Listed below are 9 point defects in crystals that contain zinc together with their distance to the site's neighbours and change in volume per atom. All values were calculated with rigid-ion Morse using LAMMPS.

| crystal | crystal structure | defect | mean distance to neighbours (Å) | change in volume (%) |
|---|---|---|---|---|
| MgZnSnO4 | Imma | Ge-doped, cell of 28 atoms | 1.730 | -2.5 |
| ZnSnO3 | R3c | Ge-doped, cell of 40 atoms | 1.931 | -1.8 |
| MgZnO2 | R3m | Ni-doped, cell of 32 atoms | 1.979 | 0.1 |
| ZnAl2O4 | spinel | Mg-doped, cell of 28 atoms | 1.941 | 0.2 |
| ZnO | zinc blende | Co-doped, cell of 32 atoms | 1.980 | 0.2 |
| Zn3CoO4 | Pm | Mg-doped, cell of 32 atoms | 1.986 | 0.2 |
| Mg3Zn5O8 | Amm2 | 20% Ni | 1.976 | 0.2 |
| MgZn2O3 | P6_3mc | Mn-doped, cell of 36 atoms | 2.071 | 1.0 |
| ZnSiO3 | R-3 | 12.5% Sn | 1.995 | 3.3 |

Crystals with a larger distance to the site's neighbours tend to have a larger change in volume per atom as well. An exception is found for Ni-doped MgZnO2 and Mg-doped ZnAl2O4: the distance to the site's neighbours of Ni-doped MgZnO2 is larger (1.979 Å against 1.941 Å), yet its change in volume per atom is smaller (0.1 % against 0.2 %). The largest distance to the site's neighbours in the table is found for Mn-doped MgZn2O3 (2.071 Å), the smallest for Ge-doped MgZnSnO4 (1.730 Å).